Computed minimum optical phonon frequency and shear modulus for crystals of space group I-4m2 that contain antimony

We calculated the minimum optical phonon frequency and shear modulus of 11 crystals of space group I-4m2 that contain antimony with PBE, using VASP, and collected the results in this table.

```json
[
  {"crystal": "AlGa2SbAs2", "min. optical phonon at Γ (cm⁻¹)": 57, "shear modulus (GPa)": 35},
  {"crystal": "Al3SbAs2", "min. optical phonon at Γ (cm⁻¹)": 71, "shear modulus (GPa)": 35},
  {"crystal": "Al2GaSbAs2", "min. optical phonon at Γ (cm⁻¹)": 67, "shear modulus (GPa)": 35},
  {"crystal": "Ga3SbAs2", "min. optical phonon at Γ (cm⁻¹)": 56, "shear modulus (GPa)": 35},
  {"crystal": "Al3Sb2P", "min. optical phonon at Γ (cm⁻¹)": 62, "shear modulus (GPa)": 33},
  {"crystal": "AlGa4Sb5", "min. optical phonon at Γ (cm⁻¹)": 39, "shear modulus (GPa)": 29},
  {"crystal": "Al3BiSb2", "min. optical phonon at Γ (cm⁻¹)": 49, "shear modulus (GPa)": 27},
  {"crystal": "AlIn2SbAs2", "min. optical phonon at Γ (cm⁻¹)": 41, "shear modulus (GPa)": 25},
  {"crystal": "In3Sb2P", "min. optical phonon at Γ (cm⁻¹)": 35, "shear modulus (GPa)": 22},
  {"crystal": "In5Sb3As2", "min. optical phonon at Γ (cm⁻¹)": 37, "shear modulus (GPa)": 21},
  {"crystal": "In5Sb4As", "min. optical phonon at Γ (cm⁻¹)": 35, "shear modulus (GPa)": 20}
]
```

- Crystals with a higher shear modulus tend to have a higher minimum optical phonon frequency as well.
- Ga3SbAs2 doesn't follow this tendency: its shear modulus is higher than that of Al3Sb2P (35 GPa against 33 GPa), yet its minimum optical phonon frequency is lower (56 cm⁻¹ against 62 cm⁻¹).
- The mean minimum optical phonon frequency is 37 cm⁻¹ across the 4 crystals that contain indium, compared with 57 cm⁻¹ across the others.

Keep in mind that these results say nothing about whether each crystal can be made. Some are known only from calculations.